## Calculated density and volume per atom for crystals of space group Fm-3m

The density and volume per atom tabulated here were calculated for 7 crystals of space group Fm-3m. The calculations used MACE-MPA-0 and were run in MACE 0.3.16. Mean atomic masses are included for reference. They are fixed by the composition and do not come from the calculations.

```
crystal    mean atomic mass (u)  density (g/cm³)  volume per atom (Å³)
Sr2ZrFeO6                 41.83             5.25                 13.22
CsTlBr3                  115.40             4.56                 42.01
K3Bi                      81.57             3.38                 40.12
NaLaZr2O6                 44.03             5.09                 14.36
MgWPb2O6                  71.85             9.03                 13.21
MnNi6O8                   35.67             5.85                 10.13
Ba2MnMoO6                 52.15             5.99                 14.47
```

In terms of density, MgWPb2O6 (9.03 g/cm³) and K3Bi (3.38 g/cm³) mark the two ends of the range. Crystals with a larger volume per atom tend, on the whole, to have a lower density. One departure from the trend involves Ba2MnMoO6 and Sr2ZrFeO6. The volume per atom is 14.47 Å³ for Ba2MnMoO6 and 13.22 Å³ for Sr2ZrFeO6, whereas the density is 5.99 g/cm³ and 5.25 g/cm³ respectively, so the density of Ba2MnMoO6 is higher despite its larger volume per atom. The denser crystal is Ba2MnMoO6, even though its volume per atom is larger than that of Sr2ZrFeO6. This is because its atoms are heavier on average (52.15 u, compared with 41.83 u). Although the volume per atom of Sr2ZrFeO6 (13.22 Å³) is close to that of MgWPb2O6 (13.21 Å³), their densities differ markedly: 5.25 g/cm³ against 9.03 g/cm³.